Listed below are the longitudinal speed of sound, Poisson's ratio and transverse speed of sound of 16 crystals of four elements, as calculated using PBE and the SIESTA 5.4.2 code.

```
crystal             longitudinal speed of sound (km/s)  Poisson's ratio  transverse speed of sound (km/s)
MgZn2CdO4 (P3m1)                                   5.7            0.371                              2.58
Mg4Bi2BrCl (P2/m)                                  3.4            0.370                              1.54
MgHgNF (P3m1)                                      3.9            0.352                              1.85
MgCd2HgTe4 (Cm)                                    3.1            0.347                              1.51
CsRbMnF6 (F-43m)                                   2.5            0.346                              1.24
MgZnCd2Te4 (Cm)                                    3.4            0.341                              1.66
ZnCdSeS (Pmm2)                                     4.3            0.337                              2.14
ZnCdHg2Te4 (I-42m)                                 3.1            0.322                              1.61
K2AgAuO4 (P-1)                                     4.1            0.308                              2.14
AlInSbP (Pmm2)                                     4.7            0.272                              2.60
NaLiBrCl (R3m)                                     4.1            0.261                              2.30
ScZrRu6C2 (P4/mmm)                                 7.0            0.244                              4.05
Li2TaNbO6 (R3)                                     6.0            0.242                              3.50
Ba2NbAlO6 (Fm-3m)                                  6.8            0.240                              4.00
Al2GaBAs4 (P-42m)                                  5.7            0.232                              3.39
Sr6BiSbN2 (Fm-3m)                                  4.3            0.172                              2.72
```

The highest transverse speed of sound in the table is that of ScZrRu6C2, at 4.05 km/s, whereas CsRbMnF6, at 1.24 km/s, has the lowest. The transverse speed of sound tends to be higher where the longitudinal speed of sound is higher, although the trend is not strict. One departure from the trend involves MgZn2CdO4 and Sr6BiSbN2: MgZn2CdO4 has the higher longitudinal speed of sound of the two (5.7 km/s versus 4.3 km/s) but the lower transverse speed of sound (2.58 km/s versus 2.72 km/s). Separating the 3 crystals that contain aluminium from the others gives mean values of the transverse speed of sound of 3.33 km/s and 2.22 km/s, respectively.